### Mean nearest-neighbour distance, elastic constant C44, elastic constant C11 and elastic constant C33 of crystals of space group I4/mmm

The mean nearest-neighbour distance, elastic constant C44, elastic constant C11 and elastic constant C33 given here for 14 crystals of space group I4/mmm were calculated, with PBE as the method and the unnamed code as the code.

<table>
<tr><th>crystal</th><th>mean nearest-neighbour distance (Å)</th><th>C44 (GPa)</th><th>C11 (GPa)</th><th>C33 (GPa)</th></tr>
<tr><td>Y2ScBN4</td><td>1.9641</td><td>79</td><td>194.0</td><td>426</td></tr>
<tr><td>K2NiO2</td><td>2.1191</td><td>12</td><td>40.0</td><td>77</td></tr>
<tr><td>Y2Al5In</td><td>3.0552</td><td>54</td><td>148.0</td><td>146</td></tr>
<tr><td>K3Na2Br5</td><td>3.1623</td><td>6</td><td>25.1</td><td>33</td></tr>
<tr><td>Y2ScAlN4</td><td>2.2790</td><td>139</td><td>315.9</td><td>342</td></tr>
<tr><td>Cs2RbCl3</td><td>3.4192</td><td>4</td><td>20.7</td><td>28</td></tr>
<tr><td>TaNbAl2Pb4O12</td><td>2.1069</td><td>104</td><td>314.5</td><td>262</td></tr>
<tr><td>Y2InTl5</td><td>3.3636</td><td>18</td><td>72.5</td><td>64</td></tr>
<tr><td>YScGe</td><td>2.9529</td><td>44</td><td>117.7</td><td>174</td></tr>
<tr><td>Sn</td><td>3.3371</td><td>12</td><td>58.1</td><td>40</td></tr>
<tr><td>Sc3AlN4</td><td>2.1615</td><td>176</td><td>366.6</td><td>394</td></tr>
<tr><td>Sc2SeO2</td><td>2.2946</td><td>3</td><td>224.6</td><td>171</td></tr>
<tr><td>Bi2SeO2</td><td>2.5377</td><td>8</td><td>148.2</td><td>114</td></tr>
<tr><td>Ba4TaNbAl2O12</td><td>2.1463</td><td>117</td><td>320.1</td><td>211</td></tr>
</table>

- The mean nearest-neighbour distance ranges from 1.9641 Å for Y2ScBN4 to 3.4192 Å for Cs2RbCl3.
- As a rule, the elastic constant C33 tends to be lower where the mean nearest-neighbour distance is larger.
- An example that does not fit is YScGe, whose mean nearest-neighbour distance (2.9529 Å) is larger than that of K2NiO2 (2.1191 Å), although its elastic constant C33 (174 GPa) is higher than that of K2NiO2 (77 GPa).
- Although the mean nearest-neighbour distance of Sc3AlN4 (2.1615 Å) is close to that of Ba4TaNbAl2O12 (2.1463 Å), their elastic constant C33 differs clearly, 394 GPa for Sc3AlN4 and 211 GPa for Ba4TaNbAl2O12.